Calculated density of states near the Fermi level and density of crystals of space group Fm-3m

Below are the density of states near the Fermi level and density of 7 crystals of space group Fm-3m, each obtained from an r2SCAN calculation in the unnamed plane-wave code.

<table>
<tr><th>crystal</th><th>DOS within 0.2 eV of the Fermi level (states/eV per atom)</th><th>density (g/cm³)</th></tr>
<tr><td>InAu6Sn</td><td>0.31</td><td>15.71</td></tr>
<tr><td>LiOsPb2O6</td><td>0.31</td><td>9.57</td></tr>
<tr><td>LiOsSn2O6</td><td>0.30</td><td>7.42</td></tr>
<tr><td>KBaHf2O6</td><td>0.62</td><td>7.23</td></tr>
<tr><td>LiOsGe2O6</td><td>0.29</td><td>6.55</td></tr>
<tr><td>LiOsSi2O6</td><td>0.28</td><td>5.30</td></tr>
<tr><td>Al7Ag</td><td>0.28</td><td>3.82</td></tr>
</table>

A higher density of states near the Fermi level mostly goes with a higher density in this table. One case against the trend: for KBaHf2O6 the density of states near the Fermi level is 0.62 states/eV per atom and the density is 7.23 g/cm³, for InAu6Sn the density of states near the Fermi level is 0.31 states/eV per atom and the density is 15.71 g/cm³. The higher density of states near the Fermi level here comes with the lower density. LiOsSi2O6 0.28 states/eV per atom, LiOsGe2O6 0.29 states/eV per atom, LiOsSn2O6 0.30 states/eV per atom, LiOsPb2O6 0.31 states/eV per atom: one element replaced down the group, the density of states near the Fermi level up at each step.